### Calculated formation energy and mean nearest-neighbour distance of crystals of space group Cm

The formation energy and mean nearest-neighbour distance of 8 crystals of space group Cm were computed at the PBE+D3(BJ) level with VASP. The table below gives the results.

| crystal | formation energy (eV/atom) | mean nearest-neighbour distance (Å) |
|---|---|---|
| Nb3SeS5 | −1.12 | 2.48 |
| GaCuBr2Cl2 | −0.79 | 2.41 |
| MoTeS | −0.61 | 2.50 |
| In3Sb3SeS8 | −0.49 | 2.62 |
| Bi4TeSe4O | −0.44 | 2.74 |
| Ga2Sb4Te3Se6 | −0.26 | 2.77 |
| InBi2SbTe4Se2 | −0.25 | 2.92 |
| Bi2Sb4Te8Se | −0.17 | 3.00 |

Where the mean nearest-neighbour distance was larger, the formation energy was usually higher too. An exception appeared between Nb3SeS5 and GaCuBr2Cl2. The mean nearest-neighbour distance was 2.48 Å for Nb3SeS5 and 2.41 Å for GaCuBr2Cl2, but the formation energy was −1.12 eV/atom and −0.79 eV/atom, so the formation energy of Nb3SeS5 was lower. The largest mean nearest-neighbour distance in the table belonged to Bi2Sb4Te8Se (3.00 Å), the smallest to GaCuBr2Cl2 (2.41 Å). With an almost equal mean nearest-neighbour distance, at 2.48 Å and 2.50 Å, Nb3SeS5 and MoTeS still differed in the formation energy, at −1.12 eV/atom and −0.61 eV/atom.